For 11 crystals that contain fluorine, I calculated the electronic permittivity and band gap with r2SCAN in the unnamed plane-wave code, and the results are in the table below. Before these calculations, I relaxed the structures with PBE. As for the mean atomic mass, that is taken from the formula rather than calculated.

```
crystal    structure  electronic relative permittivity  band gap (eV)  mean atomic mass (u)
KAlF4          I-4m2                             1.770          7.240                    24
KScF4          I-4m2                             1.982          6.768                    27
Cs2SnF6        P-3m1                             2.124          6.227                    55
KGaF4          I-4m2                             1.887          6.024                    31
CsTlSnF6        P3m1                             2.229          5.524                    63
Tl2SnF6        P-3m1                             2.726          4.922                    71
KInF4          I-4m2                             2.029          4.719                    38
LiInTl2F6      Fm-3m                             2.942          4.545                    64
LiAgF2          R-3m                             3.516          2.212                    38
LiAgF2         I-42d                             2.587          1.782                    38
LiAgF2        Pmn2_1                             2.750          1.664                    38
```

Broadly speaking, a crystal with a larger band gap has a lower electronic permittivity, but the pattern is not strict. CsTlSnF6 doesn't follow this. Its band gap is larger than that of KInF4 (5.524 eV against 4.719 eV), yet its electronic permittivity, 2.229, is higher than the 2.029 of KInF4. Comparing LiInTl2F6 with LiAgF2 (I-42d) also breaks the pattern. With 4.545 eV, LiInTl2F6 has the larger band gap of the two (against 1.782 eV for LiAgF2 (I-42d)), while its electronic permittivity of 2.942 is higher than the 2.587 of LiAgF2 (I-42d). Down the group, the band gap decreases step by step: KAlF4 7.240 eV, KGaF4 6.024 eV, KInF4 4.719 eV. The largest band gap belongs to KAlF4 (7.240 eV), while LiAgF2 (Pmn2_1) has the smallest (1.664 eV). The 3 crystals that contain silver have a mean band gap of 1.886 eV, and the others one of 5.746 eV.